This table contains 16 films with (11-20) faces that contain sulfur. Their band gap, ionisation energy and surface energy were computed in Quantum ESPRESSO 7.5 with PBE.

```
crystal,crystal structure,film,band gap (eV),ionisation energy (eV),surface energy (J/m²)
Hf2SN2(11-20),P6_3/mmc,7.2 Å,1.86,6.230,1.387
Mg5Se2S3(11-20),R3m,6.2 Å,2.87,6.018,0.511
MgCdS2(11-20),P3m1,6.2 Å,2.52,6.210,0.446
AlInS3(11-20),R3c,6.4 Å,1.20,6.138,0.399
Zn2SeS(11-20),R3m,5.9 Å,2.15,5.856,0.373
ScTlS2(11-20),P6_3/mmc,3.8 Å,2.61,5.798,0.320
ZnAlInS4(11-20),R3m,7.9 Å,1.46,5.832,0.317
ZnS(11-20),R3m,3.8 Å,2.96,6.220,0.296
CdS(11-20),wurtzite,4.2 Å,2.31,6.156,0.268
Zn5Se2S3(11-20),R3m,3.9 Å,2.77,6.044,0.253
Zn4CdTe2S3(11-20),R3m,6.2 Å,1.87,5.656,0.237
CdPbSeS(11-20),R3m,6.2 Å,2.04,5.200,0.235
Zn4TeSe2S(11-20),P3m1,6.1 Å,2.10,5.708,0.233
KScTeS(11-20),R3m,4.1 Å,2.14,5.029,0.216
Ge4SnTe4S(11-20),R3m,4.2 Å,0.81,4.725,0.166
SnPbTeS(11-20),R3m,4.4 Å,1.29,4.716,0.131
```

For Hf2SN2(11-20) a surface energy of 1.387 J/m² was obtained, the highest in the set, and for SnPbTeS(11-20) one of 0.131 J/m², the lowest. Crystals with a higher ionisation energy tend to have a higher surface energy as well.

Against the trend, a higher ionisation energy is found for ZnS(11-20) than for Mg5Se2S3(11-20) (6.220 eV and 6.018 eV), whereas the surface energy of ZnS(11-20) is lower: 0.296 J/m², compared with 0.511 J/m². A clear difference in surface energy is found between Hf2SN2(11-20) (1.387 J/m²) and MgCdS2(11-20) (0.446 J/m²), despite a nearly identical ionisation energy of 6.230 eV and 6.210 eV.